# Bulk modulus, shear modulus and Debye temperature in crystals of space group Immm

This table holds bulk modulus, shear modulus and Debye temperature of 13 crystals of space group Immm. Each value is a MACE-MPA-0 result from MACE.

```
crystal     bulk modulus (GPa)  shear modulus (GPa)  elastic Debye temperature (K)
Hf2AlSi2                144.05                 86.9                         406.62
Hf4TiC5                 269.81                196.6                         598.90
MnFeNi5Pd               193.31                 93.4                         471.65
Co3Ni2Si10              188.23                 66.2                         523.66
TaBi2SbO8               149.20                 59.8                         372.49
Co3Cu2                  168.09                 80.5                         445.01
Mg3Ag                    44.44                 15.6                         252.27
Y3SbP2                   77.62                 50.5                         359.33
Y2TaNbO8                166.47                 72.1                         488.09
Co2NiCu2                159.69                 72.3                         422.32
Ni4Rh                   217.00                 96.0                         464.14
LuSc2N3                 192.85                158.7                         679.80
Sc3S2N                   98.80                 70.1                         567.23
```

- Of all entries, Hf4TiC5 shows the highest bulk modulus (269.81 GPa) and Mg3Ag the lowest (44.44 GPa).
- Sorting by shear modulus brings out a trend. A higher shear modulus generally means a higher bulk modulus.
- Hf2AlSi2 and Co3Ni2Si10 go against this. Hf2AlSi2 has the higher shear modulus (86.9 GPa against 66.2 GPa), yet its bulk modulus is lower: 144.05 GPa against 188.23 GPa.